### Table of minimum optical phonon frequency and formation energy for crystals that contain boron

Below are the minimum optical phonon frequency and formation energy of 11 crystals that contain boron, all computed with PET-MAD-S 1.6 using UPET.

```
crystal,structure,min. optical phonon at Γ (cm⁻¹),formation energy (eV/atom)
YAl4BN6,P3m1,-68.9,-1.2682
AlBSbN,Pmm2,120.5,0.0049
AlB3Sb2N2,Cm,-48.0,0.1833
YRuB,P-62m,-65.2,-0.3339
Al3Ga2BN6,Cm,-173.7,-1.0993
In4BSb2P3,R3m,30.3,0.0847
GePbB12,P4/mmm,-142.2,0.2210
Ga2BP3,Imm2,114.6,-0.3792
B5P2N3,R3m,182.5,-0.5166
Ga2MoB2,Imm2,82.4,0.1620
Na4BN2Cl,P4/mmm,94.2,-0.8631
```

The formation energy says little about the minimum optical phonon frequency in this set of crystals. At 0.2210 eV/atom, the formation energy of GePbB12 is the highest in the table. At -1.2682 eV/atom, that of YAl4BN6 is the lowest. In this table a negative frequency denotes an imaginary mode. Its presence means the structure is unstable as given.